The following table contains calculated values of the defect formation energy and maximum gap near the Fermi level for 12 point defects in crystals that contain silicon. The calculations were carried out in Quantum ESPRESSO 7.5 with PBEsol.

| crystal | crystal structure | defect | defect formation energy (eV) | max. gap near the Fermi level (eV) |
|---|---|---|---|---|
| SiPbO3 | cubic perovskite | Si-on-Pb antisite, cell of 40 atoms | 1.50 | 1.6 |
| Si3N4 | P31c | H interstitial, cell of 29 atoms | 3.62 | 4.3 |
| SiO2 | I-4m2 | O vacancy (site 3 of 3), cell of 29 atoms | 5.78 | 4.9 |
| Si3GeO8 | P2/m | Si-on-Ge antisite, cell of 48 atoms | -3.27 | 4.0 |
| SiC | P3m1 | Si interstitial, cell of 41 atoms | 9.00 | 0.2 |
| Si9Ge | I-4m2 | Ge-on-Si antisite (site 4 of 5), cell of 50 atoms | 0.03 | 0.4 |
| ZnGa6SiN8 | P-42m | N vacancy (next to 3 Ga and 1 Si), cell of 31 atoms | 4.27 | 1.2 |
| Si3Ge3N8 | Pm | N vacancy (site 5 of 8), cell of 27 atoms | 2.70 | 0.7 |
| Si2N2O | Cmc2_1 | Li interstitial, cell of 31 atoms | 1.93 | 4.7 |
| TiSiC2 | P3m1 | C vacancy (next to 1 Si and 3 Ti), cell of 35 atoms | 0.98 | 0.8 |
| Si13Ge | Cm | Ge interstitial, cell of 29 atoms | 3.32 | 0.4 |
| HfSiC2 | P6_3mc | Si-on-C antisite (next to 1 Hf and 3 Si), +0.8% biaxial strain in the (0001) plane, cell of 32 atoms | 0.63 | 0.6 |

The Si interstitial in SiC is found to have the highest defect formation energy in the table (9.00 eV), while the Si-on-Ge antisite in Si3GeO8 has the lowest (-3.27 eV). The defect formation energy and the maximum gap near the Fermi level do not appear to be related in any clear way here. A mean defect formation energy of 0.69 eV is found for the 4 crystals that contain germanium, compared with 3.46 eV for the rest.

The energies listed apply to neutral defects, where atoms are exchanged with the pure elements.